For 13 crystals that contain bismuth, the table gives the volume per atom and maximum zone-centre phonon frequency without LO shift as we calculate them with PBE+D3(BJ), using VASP. The mean atomic mass does not come from the calculations: it follows from the formula.

| crystal | structure | volume per atom (Å³) | mean atomic mass (u) | max. phonon at Γ, no LO shift (cm⁻¹) |
|---|---|---|---|---|
| TaBiC2 | R3m | 18.52 | 103.49 | 731.03 |
| VBiC2 | P6_3mc | 16.55 | 70.99 | 724.60 |
| YBiO3 | Pmm2 | 16.57 | 69.18 | 528.63 |
| AlBiAsP | P3m1 | 26.92 | 85.46 | 446.37 |
| Li2AuBi | F-43m | 18.50 | 104.96 | 292.78 |
| ScBiTeSe2 | R3m | 27.24 | 107.90 | 247.19 |
| BiTeCl | P6_3mc | 32.39 | 124.01 | 193.81 |
| ZnHgBiI | P3m1 | 35.52 | 150.46 | 178.95 |
| GaBiTe2Se | R3m | 28.16 | 122.57 | 173.48 |
| SnBi2Sb2Te7 | P-3m1 | 32.26 | 139.45 | 164.09 |
| BiSb3Te6 | Pm | 32.10 | 133.99 | 161.76 |
| Bi2Te2Se | R-3m | 31.70 | 150.43 | 149.52 |
| PdBi2 | I4/mmm | 24.06 | 174.79 | 108.14 |

Sorting the rows by volume per atom shows that the mean atomic mass mostly grows along with it, so a larger volume per atom tends to mean a higher mean atomic mass. BiTeCl and PdBi2 go against this tendency. The volume per atom of BiTeCl is larger (32.39 Å³ against 24.06 Å³), yet its mean atomic mass is lower (124.01 u against 174.79 u). For the remaining crystals the mean volume per atom is 22.38 Å³, while for the 6 that contain tellurium it is 30.64 Å³.